### Computed densities of states near the Fermi level of crystals that contain arsenic

We consider 8 crystals that contain arsenic. Their densities of states near the Fermi level were computed in VASP 6.6.1 at the v2-sregTM level and are listed below. The crystal structures had been relaxed beforehand with r2SCAN. Unlike the other columns, the mean atomic mass requires no calculation. The formula determines it.

| crystal | mean atomic mass (u) | DOS within 0.2 eV of the Fermi level (states/eV per atom) |
|---|---|---|
| In2AsN (R3m) | 80 | 0.2 |
| AlB3As3N (P3m1) | 37 | 0.1 |
| Ga3BAs3N (Cm) | 57 | 0.1 |
| WAs2 (C2/m) | 111 | 0.4 |
| Cu3AsSe4 (I-42m) | 73 | 0.3 |
| InAs (rock salt) | 95 | 0.6 |
| GaBSbAs (Pmm2) | 69 | 0.0 |
| AlGa3As3N (P3m1) | 59 | 0.1 |

Crystals with a higher density of states near the Fermi level tend to have a higher mean atomic mass as well. The rule is not strict. AlB3As3N is an exception. Its density of states near the Fermi level is higher than that of GaBSbAs (0.1 states/eV per atom against 0.0 states/eV per atom). Yet its mean atomic mass, 37 u, is lower than that of GaBSbAs, 69 u. The mean density of states near the Fermi level is 0.1 states/eV per atom among the 3 crystals that contain boron. It is 0.3 states/eV per atom among all other entries. Such calculations do not settle whether these crystals can all be made. Some have only been described on paper.